The following table contains calculated mean nearest-neighbour distance and density for 11 crystals of space group Amm2. The calculations were done with PBEsol in VASP. The column with the mean atomic mass is determined by the formula of each crystal rather than by the calculations.

| crystal | mean atomic mass (u) | mean nearest-neighbour distance (Å) | density (g/cm³) |
|---|---|---|---|
| CsBC7 | 25.3 | 1.641 | 2.879 |
| ZrTi7N4 | 40.2 | 2.060 | 5.332 |
| RbK2Ta3B2O12 | 46.0 | 1.846 | 5.777 |
| Ba3HfTi2O9 | 55.3 | 2.097 | 6.892 |
| VWN2 | 65.7 | 2.093 | 11.764 |
| Mg2CdHgSeS3 | 67.1 | 2.488 | 4.527 |
| Si5Pb3 | 95.3 | 2.489 | 5.960 |
| HfTaN2 | 96.9 | 2.199 | 14.818 |
| RhRu7 | 101.3 | 2.620 | 12.617 |
| Ga3InSb4 | 101.4 | 2.670 | 5.594 |
| ScTiPt2 | 120.7 | 2.645 | 11.988 |

Looking at the mean nearest-neighbour distances and mean atomic masses together, a larger mean nearest-neighbour distance is mostly accompanied by a higher mean atomic mass. For ZrTi7N4 and RbK2Ta3B2O12, the trend is reversed: ZrTi7N4 has the larger mean nearest-neighbour distance of the two (2.060 Å and 1.846 Å), but the mean atomic mass of ZrTi7N4 (40.2 u) is lower than that of RbK2Ta3B2O12 (46.0 u).